## Effective hole mass and volume per atom of crystals of space group Cm that contain arsenic: calculated values

The table below lists the effective hole mass and volume per atom of 9 crystals of space group Cm that contain arsenic. All values were calculated with r2SCAN in GPAW.

| crystal | hole mass (mₑ) | volume per atom (Å³) |
|---|---|---|
| AlGaIn4As6 | 0.085 | 26.425 |
| Al2GaIn2SbAs4 | 0.145 | 26.179 |
| In8AsP7 | 0.147 | 25.978 |
| AlGa4As5 | 0.151 | 22.909 |
| Al4As3P | 0.290 | 22.330 |
| Al2GaBAs4 | 0.238 | 20.531 |
| Ga4As3P | 0.147 | 22.279 |
| Ga5InAs3P3 | 0.202 | 22.532 |
| In4As3P | 0.061 | 27.647 |

Crystals with a larger volume per atom generally have a smaller effective hole mass, although the relation is not strict. Ga5InAs3P3 and Ga4As3P do not follow the tendency. The volume per atom is 22.532 Å³ for Ga5InAs3P3 and 22.279 Å³ for Ga4As3P, so larger for Ga5InAs3P3, while the effective hole mass of Ga5InAs3P3 (0.202 mₑ) is larger than that of Ga4As3P (0.147 mₑ). The volume per atom ranges from 20.531 Å³ for Al2GaBAs4 to 27.647 Å³ for In4As3P. The crystals Al4As3P and Ga4As3P are almost equal in volume per atom (22.330 Å³ and 22.279 Å³) but distinctly different in effective hole mass (0.290 mₑ and 0.147 mₑ).